**Density, elastic constant C11 and formation energy of crystals that contain platinum**

This table gives density, elastic constant C11 and formation energy for 6 crystals that contain platinum. The values are not measured. They were calculated with AM05, using VASP.

| crystal | density (g/cm³) | C11 (GPa) | formation energy (eV/atom) |
|---|---|---|---|
| ThPtSn (half-Heusler) | 11.89 | 201.05 | −1.047 |
| MnPt3 (Cu3Au type) | 18.44 | 359.93 | −0.304 |
| PtAs (NiAs type) | 12.83 | 195.33 | −0.261 |
| NaPt2 (cubic Laves) | 13.16 | 219.21 | −0.256 |
| CoPt3 (Cu3Au type) | 19.21 | 373.37 | −0.056 |
| Co3Pt (Cu3Au type) | 13.25 | 326.85 | −0.043 |

The table shows a tendency for the density to increase with the elastic constant C11. Some crystals do not fit this tendency. Compare ThPtSn and PtAs. ThPtSn has the higher elastic constant C11, 201.05 GPa against 195.33 GPa. Its density, however, is lower: 11.89 g/cm³ against 12.83 g/cm³. The 3 crystals that belong to the Cu3Au type have a mean elastic constant C11 of 353.38 GPa. The mean for the other crystals is 205.20 GPa.